Point defects in crystals that contain nitrogen: maximum shift of a host atom, density of states near the Fermi level, outward shift of the neighbours and defect formation energy

The numbers below are calculated, not measured: maximum shift of a host atom, density of states near the Fermi level, outward shift of the neighbours and defect formation energy for 11 point defects in crystals that contain nitrogen, obtained with LDA in VASP 6.6.1.

| crystal | crystal structure | defect | max. shift of a host atom (Å) | DOS within 0.4 eV of the Fermi level (states/eV per atom) | mean outward shift of neighbours (Å) | defect formation energy (eV) |
|---|---|---|---|---|---|---|
| HfWN | P31m | Hf-on-W antisite, cell of 27 atoms | 0.1 | 0.31 | 0.06 | -1.6 |
| W2MoN3 | P-6m2 | Mo vacancy, cell of 23 atoms | 0.1 | 0.44 | 0.02 | -0.6 |
| Cu2IN | I-4m2 | Cu vacancy, cell of 35 atoms | 0.2 | 0.62 | 0.04 | 1.7 |
| WMo3N4 | P-6m2 | N vacancy (next to 6 Mo), cell of 31 atoms | 0.1 | 0.41 | 0.00 | 2.2 |
| Nb3CN2 | R32 | C-on-N antisite, cell of 24 atoms | 0.0 | 0.44 | 0.00 | 2.8 |
| ZrTiN2 | R-3m | Ti vacancy, cell of 27 atoms | 0.1 | 0.28 | 0.11 | 3.8 |
| ZrN | NiAs type | N vacancy, cell of 35 atoms | 0.1 | 0.29 | 0.04 | 4.1 |
| HfTiN2 | P4/mmm | N vacancy (next to 4 Hf and 2 Ti), cell of 31 atoms | 0.1 | 0.40 | 0.04 | 4.1 |
| Ta6CN2 | P312 | N vacancy (site 2 of 2), cell of 26 atoms | 0.0 | 0.38 | 0.01 | 4.5 |
| ZrNbCN | R3m | Zr vacancy, cell of 27 atoms | 0.1 | 0.27 | 0.05 | 4.8 |
| ZrHf2CN2 | Imm2 | Hf vacancy (site 2 of 2), −1% biaxial strain in the (001) plane, cell of 29 atoms | 0.1 | 0.21 | 0.11 | 5.0 |

Looking down the columns, crystals with a higher defect formation energy usually show a lower density of states near the Fermi level. Compare the C-on-N antisite in Nb3CN2 with the Hf-on-W antisite in HfWN. Although the C-on-N antisite in Nb3CN2 has the higher defect formation energy, 2.8 eV against -1.6 eV, its density of states near the Fermi level of 0.44 states/eV per atom is higher than that of the Hf-on-W antisite in HfWN, 0.31 states/eV per atom. Splitting the table helps here: 3 crystals contain tungsten, with a mean defect formation energy of 0.0 eV, while the others average 3.8 eV.

All defects here are neutral. Their energies refer to atoms exchanged with the pure elements.